We calculate the mean nearest-neighbour distance and density of 12 crystals of space group C2/m with PBE, running CP2K, and collect the results in this table. The calculations do not produce the mean atomic mass. We compute it from the formula.

```
crystal    mean nearest-neighbour distance (Å)  mean atomic mass (u)  density (g/cm³)
Ti2W3                                   2.7423                   129           13.304
Bi                                      3.2135                   209           10.152
TaMo5N6                                 2.1699                    62           10.106
PdTeSe                                  2.6247                   104            7.371
InAg7O4                                 2.1242                    78            6.644
LaLuTl2S4                               2.8474                   106            6.343
HfGa4O8                                 1.9189                    45            6.123
HfTiO4                                  1.9088                    48            6.017
ZrTi3N4                                 2.1152                    36            5.881
Zr2GaSi3                                2.5991                    56            5.397
SiGe2                                   2.4095                    58            4.233
Ca2Mn3O8                                1.9627                    29            3.993
```

A higher density generally goes with a higher mean atomic mass in this table. TaMo5N6 breaks the pattern relative to LaLuTl2S4. Its density is higher (10.106 g/cm³ against 6.343 g/cm³), while its mean atomic mass is lower (62 u against 106 u). LaLuTl2S4 is less dense than TaMo5N6 despite its heavier atoms. The reason is the volume per atom, 27.8 Å³ for LaLuTl2S4 against 10.2 Å³ for TaMo5N6. HfGa4O8 and SiGe2 give another counterexample. Compared with SiGe2, HfGa4O8 shows a higher density (6.123 g/cm³ versus 4.233 g/cm³) together with a lower mean atomic mass (45 u versus 58 u). Density equals mean atomic mass over volume per atom. The mean atomic mass is higher for SiGe2, but its volume per atom of 22.7 Å³ exceeds the 12.2 Å³ of HfGa4O8, so SiGe2 has the lower density.